**Crystals of space group R3m: Young's modulus, longitudinal speed of sound and elastic constant C13**

This table holds calculated Young's modulus, longitudinal speed of sound and elastic constant C13 for 14 crystals of space group R3m. The method was PBE, and the program VASP.

```
crystal     Young's modulus (GPa)  longitudinal speed of sound (km/s)  C13 (GPa)
Sb7As                        52.6                               3.171      22.12
In4SbAsP2                    61.9                               4.004      26.71
NaAsSeS                      65.7                               4.504      24.53
Al2In3As4P                   78.1                               4.628      30.48
Ga4SbAsP2                    92.1                               4.843      28.36
GaBSbP                      148.2                               5.786      28.69
Al4SbAsP2                    98.5                               6.101      34.02
MgSnN2                      141.5                               6.160      53.65
ZnGeN2                      190.3                               6.497      69.53
Si6GeSn                     126.8                               6.593      33.77
Si9Sn                       123.3                               7.162      37.45
MgAlInO4                    175.3                               7.206     107.31
B4SbAsP2                    278.8                               8.079      38.25
ScAlO3                      245.2                               9.244     137.51
```

In general, the longitudinal speed of sound is higher where the Young's modulus is higher. An exception is found in GaBSbP and Si9Sn: the Young's modulus of GaBSbP is higher (148.2 GPa against 123.3 GPa), but its longitudinal speed of sound of 5.786 km/s is lower than the 7.162 km/s of Si9Sn. Whether each of these crystals can actually be prepared is not established by such calculations. Some are known only as computed structures.